Calculated mean nearest-neighbour distance, Fermi velocity and density of states near the Fermi level for crystals of space group I4/mmm

None of the numbers in this table were measured. They are the mean nearest-neighbour distance, Fermi velocity and density of states near the Fermi level of 14 crystals of space group I4/mmm, computed with vdW-DF-C09 in SIESTA.

```
crystal  mean nearest-neighbour distance (Å)  mean Fermi velocity (×10⁵ m/s)  DOS within 0.2 eV of the Fermi level (states/eV per atom)
Ti2Cd                                 2.8056                            2.86                                                       0.64
Al2Mo                                 2.6848                            3.02                                                       0.94
TaAl3                                 2.7191                            3.44                                                       0.15
Hf2Cu                                 2.8032                            4.08                                                       0.52
TiAl3                                 2.7123                            4.64                                                       0.44
PdP2                                  2.5262                            5.36                                                       0.52
HfAl3                                 2.7805                            6.42                                                       0.32
PdAs2                                 2.7171                            7.63                                                       0.43
PdPb2                                 2.9656                            8.00                                                       0.59
PdBi2                                 2.9796                            8.74                                                       0.42
MgCu2                                 2.5444                           10.54                                                       0.31
Pt2Si                                 2.4793                           10.84                                                       0.24
Al2Cu                                 2.6294                           11.71                                                       0.34
In                                    3.2214                           15.76                                                       0.42
```

The mean nearest-neighbour distance ranges from 2.4793 Å for Pt2Si up to 3.2214 Å for In. There is no evident pattern connecting the mean nearest-neighbour distance with the density of states near the Fermi level among these crystals. Compare Ti2Cd and HfAl3. Their mean nearest-neighbour distance hardly differs, at 2.8056 Å and 2.7805 Å, while their density of states near the Fermi level is clearly apart, at 0.64 states/eV per atom and 0.32 states/eV per atom.